# Net spin moments per atom computed for crystals that contain vanadium

What follows are calculated net spin moments per atom for 6 crystals that contain vanadium. I did the calculations in VASP at the LDA level. The structures themselves come from an earlier relaxation with PBE+D3(BJ). Keep in mind that the mean atomic mass is not a computed result. It is fixed by the composition.

<table>
<tr><th>crystal</th><th>mean atomic mass (u)</th><th>net moment per atom (μB)</th></tr>
<tr><td>VSn3S8 (Pmm2)</td><td>55</td><td>0.000</td></tr>
<tr><td>ZrHf2VSe8 (P-3m1)</td><td>94</td><td>0.090</td></tr>
<tr><td>Hf3V2Te10 (P-3m1)</td><td>128</td><td>0.147</td></tr>
<tr><td>ZrHf2VTe8 (P-3m1)</td><td>127</td><td>0.101</td></tr>
<tr><td>VTe2 (CdI2 type)</td><td>102</td><td>0.000</td></tr>
<tr><td>ZrHf2VS8 (P-3m1)</td><td>63</td><td>0.085</td></tr>
</table>

Going down the group, the net spin moment per atom rises at every step: ZrHf2VS8 0.085 μB, ZrHf2VSe8 0.090 μB, ZrHf2VTe8 0.101 μB. I see a general trend: a larger net spin moment per atom usually comes with a higher mean atomic mass. ZrHf2VS8 and VTe2 don't fit the trend. Although ZrHf2VS8 has the larger net spin moment per atom (0.085 μB versus 0.000 μB), its mean atomic mass is lower: 63 u against 102 u.